Using MACE with MACE-MPA-0, the maximum shift of a host atom and defect formation energy were calculated for 12 cobalt interstitials, and the results are collected below.

```
crystal     crystal structure                             defect  max. shift of a host atom (Å)  defect formation energy (eV)
CoNi2RuSi8             P4/mmm  Co interstitial, cell of 25 atoms                          0.071                         -0.18
CoNiSi4                  R-3m  Co interstitial, cell of 25 atoms                          0.078                          0.37
Co3NiSi8               I4/mmm  Co interstitial, cell of 25 atoms                          0.091                          0.22
SiC                    P6_3mc  Co interstitial, cell of 73 atoms                          0.111                          4.18
Ti3Co20B6               Fm-3m  Co interstitial, cell of 30 atoms                          0.115                          2.49
CoWSi4                 P4/mmm  Co interstitial, cell of 25 atoms                          0.137                         -0.31
ZnCo2S4                spinel  Co interstitial, cell of 29 atoms                          0.243                          0.95
CoNi2S4                spinel  Co interstitial, cell of 29 atoms                          0.257                          0.02
Co2NiS4                spinel  Co interstitial, cell of 29 atoms                          0.261                          0.55
CoPtSiGe                   Pm  Co interstitial, cell of 33 atoms                          0.281                          0.97
Co9Ge4B2                I-42m  Co interstitial, cell of 31 atoms                          0.283                          0.60
CoNi3Si8                 Pmmm  Co interstitial, cell of 25 atoms                          2.649                         -0.16
```

The maximum shift of a host atom and the defect formation energy of these crystals do not appear to be related in any systematic way.

Only neutral defects are treated here, and the energies assume exchange of atoms with the pure elements.